The table lists lattice parameter a and elastic constant C33 for 7 crystals of space group P6_3/mmc, all calculated with rVV10 in the unnamed code.

| crystal | a (Å) | C33 (GPa) |
|---|---|---|
| NbSe2 | 3.507 | 53.2 |
| NbTe2 | 3.731 | 55.8 |
| TaSe2 | 3.496 | 54.4 |
| ReTe2 | 3.748 | 48.2 |
| BN | 2.516 | 36.2 |
| WTe2 | 3.597 | 50.9 |
| WSe2 | 3.352 | 56.0 |

The lattice parameter a does not follow the elastic constant C33 in any clear way across these crystals. The elastic constant C33 is highest for WSe2 (56.0 GPa) and lowest for BN (36.2 GPa). Taking the 3 crystals that contain selenium as one group, their mean elastic constant C33 is 54.5 GPa, against 47.8 GPa for the rest.